## Maximum atomic spin moment and density of states near the Fermi level for a set of crystals of three elements

The table lists the maximum atomic spin moment and density of states near the Fermi level of 15 crystals of three elements, calculated with SCAN in VASP 6.6.1. Structural relaxation had been carried out beforehand with PBE. The mean atomic mass depends only on the formula and is therefore not a calculated result.

```
crystal,max. spin moment of an atom (μB),DOS within 0.2 eV of the Fermi level (states/eV per atom),mean atomic mass (u)
ZnCo3C (Pm-3m),1.51,0.72,50.8
Fe4Co3Ni (P4/mmm),3.05,0.78,57.4
TaVTe8 (P422),1.52,0.22,125.3
SrCoO3 (cubic perovskite),2.23,0.62,38.9
LaFeS3 (cubic perovskite),3.09,0.54,58.2
TaVSe5 (Pm),1.56,0.44,89.5
ScFePd (Imma),2.85,0.70,69.1
FeAuIr6 (P4/mmm),3.24,1.09,175.8
CrNi6Mo (Pmm2),2.78,0.93,62.5
ZrFePd (Imma),2.82,0.85,84.5
MnFe2Co (P3m1),2.87,1.01,56.4
Fe2Ni3Pt3 (P-4m2),3.44,0.56,109.1
FeNiB (Fmmm),2.40,0.55,41.8
Ni2PdPt (I4/mmm),0.99,1.02,104.7
MnCoB2 (P2_1/m),2.18,0.50,33.9
```

The maximum atomic spin moment is largest for Fe2Ni3Pt3 (3.44 μB) and smallest for Ni2PdPt (0.99 μB). The values show no clear connection between density of states near the Fermi level and maximum atomic spin moment. The density of states near the Fermi level of Fe2Ni3Pt3 is 0.56 states/eV per atom and that of FeNiB is 0.55 states/eV per atom, almost equal. Their maximum atomic spin moments differ clearly, 3.44 μB against 2.40 μB.